## Crystals of space group Cc that contain sulfur: lattice parameter b, lattice parameter c, formation energy and band gap

Given below: lattice parameter b, lattice parameter c, formation energy and band gap of 6 crystals of space group Cc that contain sulfur. All values were calculated with LDA, using VASP 6.6.1. Band gaps from LDA usually come out smaller than the measured ones.

| crystal | b (Å) | c (Å) | formation energy (eV/atom) | band gap (eV) |
|---|---|---|---|---|
| MgZn2S3 | 11.487 | 6.60 | -1.0918 | 2.49 |
| Li2GeS3 | 11.682 | 6.31 | -0.9920 | 2.45 |
| Zn3SeS2 | 11.445 | 6.60 | -0.8123 | 1.80 |
| Cu2GeS3 | 11.030 | 6.36 | -0.4469 | 0.20 |
| Ag2GeS3 | 11.943 | 6.60 | -0.2859 | 0.27 |
| Au2GeS3 | 11.854 | 6.64 | -0.1271 | 0.18 |

Band gap: maximum 2.49 eV (MgZn2S3), minimum 0.18 eV (Au2GeS3). The band gap tends to be smaller where the formation energy is higher.

Ag2GeS3 and Cu2GeS3 go against this. Ag2GeS3 has the higher formation energy (-0.2859 eV/atom against -0.4469 eV/atom), yet its band gap is larger: 0.27 eV against 0.20 eV. Along Cu2GeS3 0.20 eV, Ag2GeS3 0.27 eV, Au2GeS3 0.18 eV, where one element is replaced by the next in its group, the band gap goes up and down.